We calculate the effective hole masses of 10 crystals of space group R3m that contain tellurium with PBE, using Quantum ESPRESSO, and collect the results in the table below. The mean atomic mass follows from the formula alone and is not a result of the calculations.

```
crystal      mean atomic mass (u)  hole mass (mₑ)
Zn7CdTe8                       99           0.286
Mg2Zn2HgTe5                   102           0.187
Ge4TeSe3                       82           0.265
KLaTeS                         84           0.646
MgCdTe2                        98           0.263
Mg2Zn3Te4Se                    83           0.269
Mg2ZnPbTe4                    104           0.953
Ge4SnTe4S                      95           0.227
MgZn4Te5                       92           0.209
ZnPbTeSe                      120           0.506
```

With 0.953 mₑ, Mg2ZnPbTe4 tops the table in effective hole mass, and Mg2Zn2HgTe5 comes last with 0.187 mₑ. No consistent trend links the mean atomic mass to the effective hole mass among the crystals listed. The effective hole mass separates KLaTeS (0.646 mₑ) clearly from Mg2Zn3Te4Se (0.269 mₑ), even though their values of mean atomic mass are nearly equal at 84 u and 83 u.